Calculated electron affinity, surface energy and band gap of films with (11-20) faces that contain oxygen

I run PBE calculations in VASP for 7 films with (11-20) faces that contain oxygen, and the table shows the resulting electron affinity, surface energy and band gap.

\begin{tabular}{lrrrrr}
\hline
crystal & crystal structure & film & electron affinity (eV) & surface energy (J/m²) & band gap (eV) \\
\hline
TeO3(11-20) & R-3c & 5.1 Å & 7.8 & 0.970 & 0.859 \\
BaSb2O6(11-20) & P-31m & 5.4 Å & 3.8 & 0.847 & 2.429 \\
ScZnInO4(11-20) & R3m & 3.4 Å & 3.7 & 0.792 & 2.248 \\
Al2O3(11-20) & R3m & 6.1 Å & 2.8 & 1.030 & 3.859 \\
CuScO2(11-20) & P6\_3/mmc & 4.9 Å & 2.2 & 1.069 & 1.978 \\
ScAlMgO4(11-20) & R3m & 6.5 Å & 2.2 & 1.153 & 3.624 \\
LuYO3(11-20) & P-3m1 & 7.2 Å & 1.8 & 1.390 & 2.657 \\
\hline
\end{tabular}

Of all the crystals here, LuYO3(11-20) comes out with the highest surface energy (1.390 J/m²), while ScZnInO4(11-20) has the lowest (0.792 J/m²). I see a tendency for the electron affinity to be smaller in crystals whose surface energy is higher. TeO3(11-20) and ScZnInO4(11-20) go against this: TeO3(11-20) has the higher surface energy (0.970 J/m² against 0.792 J/m²), yet its electron affinity is larger, 7.8 eV against 3.7 eV.